### Minimum direct gap, mean nearest-neighbour distance, electron affinity and ionisation energy for a set of films with (001) faces

For 8 films with (001) faces, the minimum direct gap, mean nearest-neighbour distance, electron affinity and ionisation energy were calculated in SIESTA at the LDA level and are listed below.

```
crystal          crystal structure                     film  minimum direct gap (eV)  mean nearest-neighbour distance (Å)  electron affinity (eV)  ionisation energy (eV)
Sr2Ca3Cl10(001)                  –  10 Å, Sr at the surface                     4.98                               2.6929                    1.13                    6.11
Na3Ag2Cl5(001)                   –  14 Å, Ag at the surface                     3.03                               2.6645                    4.23                    5.99
AgCl(001)                        –   8 Å, Ag at the surface                     2.58                               2.6588                    4.41                    5.53
Na3Li2Cl5(001)                   –  14 Å, Li at the surface                     5.08                               2.5674                    2.14                    7.13
Ca3Mg2Cl10(001)                  –  10 Å, Mg at the surface                     4.81                               2.4910                    2.60                    7.40
SrWO4(001)                  I4_1/a                   11.8 Å                     4.12                               1.9064                    3.05                    7.16
ZnF2(001)                   rutile                    4.7 Å                     4.44                               1.8628                    3.43                    7.74
TiO2(001)                     Pbcn                    9.8 Å                     2.52                               1.8254                    4.65                    7.15
```

By and large, ionisation energy decreases as mean nearest-neighbour distance increases across these crystals. Against the tendency, Sr2Ca3Cl10(001) shows a larger mean nearest-neighbour distance than AgCl(001) (2.6929 Å vs. 2.6588 Å), while its ionisation energy is higher (6.11 eV vs. 5.53 eV). At the top of the mean nearest-neighbour distance range sits Sr2Ca3Cl10(001) with 2.6929 Å. At the bottom is TiO2(001) with 1.8254 Å.